## Table of band gaps for crystals that contain germanium

The following table reports calculated band gaps for 14 crystals that contain germanium. The calculations were made with LDA (VWN), and FLEUR was used throughout. Structural relaxation preceded these calculations and was carried out with PBEsol. Unlike the other columns, the mean atomic mass requires no calculation, being fixed by the formula.

```
crystal        structure  mean atomic mass (u)  band gap (eV)
SiGe3               P3m1                    61          0.000
Ni4SiGe           Pmc2_1                    56          0.000
Ni2PdPtSi2Ge2         Pm                    78          0.000
PdGe                Pnma                    90          0.000
TaGe2             I4/mmm                   109          0.000
NbFe6Ge6          P6/mmm                    66          0.000
Si3Ge4Sn           P-43m                    62          0.176
SiGe                P3m1                    50          0.374
SiGe2              P-3m1                    58          0.407
Ge2TeS                Cm                    76          0.450
GeSn3O8              R-3                    46          0.817
Hf3GeO8             Immm                    61          2.122
GeC             wurtzite                    42          2.283
Si5GeN8              I-4                    23          3.530
```

With respect to mean atomic mass, Si3Ge4Sn and Hf3GeO8 are almost alike, at 62 u and 61 u. With respect to band gap, they are not: 0.176 eV against 2.122 eV. Crystals with a higher mean atomic mass tend, on the whole, to have a smaller band gap. The tendency does not hold for Ge2TeS and Ni4SiGe. With a mean atomic mass of 76 u, Ge2TeS lies above Ni4SiGe at 56 u, yet the band gap of Ge2TeS is larger, with 0.450 eV against 0.000 eV.

Measured band gaps are usually larger than those obtained with LDA (VWN).